**Elastic constant C33, elastic constant C13, minimum optical phonon frequency and elastic constant C11 for a set of crystals of space group R3m that contain sulfur**

For 10 crystals of space group R3m that contain sulfur, elastic constant C33, elastic constant C13, minimum optical phonon frequency and elastic constant C11 were calculated with PET-MAD-S 1.6 using UPET 0.3.1. The results are given below.

| crystal | C33 (GPa) | C13 (GPa) | min. optical phonon at Γ (cm⁻¹) | C11 (GPa) |
|---|---|---|---|---|
| SnPbTeS | 26.3 | 20.22 | −26.7 | 25 |
| Hg5Te2Se2S | 73.3 | 29.65 | 15.3 | 64 |
| Mg3Hg2SeS4 | 84.5 | 40.06 | 20.1 | 76 |
| Sb2CS | 190.4 | 9.68 | 29.3 | 106 |
| Zn5TeS4 | 127.8 | 39.07 | 40.1 | 116 |
| Sn4Te3SeS4 | 60.9 | 23.64 | 46.8 | 62 |
| HgPbSeS | 81.6 | 41.52 | 51.9 | 68 |
| Sc2CS | 158.5 | 49.37 | 63.8 | 118 |
| In2CS | 127.3 | 36.10 | 70.2 | 142 |
| Re3MoTe4S4 | 112.6 | 41.49 | 95.1 | 124 |

The data show a tendency for elastic constant C11 to increase with minimum optical phonon frequency: entries with a higher minimum optical phonon frequency mostly have a higher elastic constant C11. Compared with Mg3Hg2SeS4, Sn4Te3SeS4 has a higher minimum optical phonon frequency (46.8 cm⁻¹ against 20.1 cm⁻¹) but a lower elastic constant C11 (62 GPa against 76 GPa), contrary to the tendency. A second exception is HgPbSeS against Sb2CS: the minimum optical phonon frequency of HgPbSeS is higher (51.9 cm⁻¹ against 29.3 cm⁻¹), yet its elastic constant C11 is lower (68 GPa against 106 GPa). The minimum optical phonon frequency ranges from −26.7 cm⁻¹ for SnPbTeS to 95.1 cm⁻¹ for Re3MoTe4S4.

Phonon frequencies below zero in this table are imaginary frequencies. They show that the structure is unstable in this form.